Distance to the site's neighbours, change in volume per atom and gap between filled and empty levels in point defects in crystals that contain silicon

None of the numbers in this table were measured. They are the distance to the site's neighbours, change in volume per atom and gap between filled and empty levels of 10 point defects in crystals that contain silicon, computed with PBEsol in the unnamed plane-wave code.

\begin{tabular}{lrrrrr}
\hline
crystal & crystal structure & defect & mean distance to neighbours (Å) & change in volume (\%) & gap between filled and empty levels (eV) \\
\hline
SiGeN2O & P2\_1 & B-doped, cell of 30 atoms & 1.549 & -2.48 & 0.087 \\
SnSiO4 & I-4 & 12.5\% F & 1.624 & 8.52 & 0.364 \\
La2Si2O7 & P2\_1/m & N-doped, cell of 44 atoms & 1.714 & 0.89 & 0.476 \\
MgZnSi2O6 & R3 & 25\% V & 1.907 & 3.02 & 0.039 \\
Ge2SiN4 & Pm & 6.25\% O & 1.926 & 1.84 & 0.000 \\
MgSiO3 & Cmcm & 8.33\% Bi & 2.146 & 5.06 & 0.043 \\
Si3Sn & R3m & B-doped, cell of 32 atoms & 2.202 & -2.84 & 0.000 \\
ScInSi2O7 & C2 & Pb-doped, cell of 44 atoms & 2.354 & 1.38 & 0.144 \\
Si3Ge4 & Imm2 & P-doped, cell of 28 atoms & 2.411 & -0.31 & 0.000 \\
CdCuAgSiTe4 & I-4 & 20\% Pb & 3.064 & 3.73 & 0.000 \\
\hline
\end{tabular}

- There is no evident pattern connecting the change in volume per atom with the gap between filled and empty levels among these crystals.
- On average, the change in volume per atom is -0.32 % for the 3 crystals that contain germanium and 2.82 % for the remaining ones.
- The largest change in volume per atom belongs to SnSiO4 with 12.5% F (8.52 %), while B-doped Si3Sn has the smallest (-2.84 %).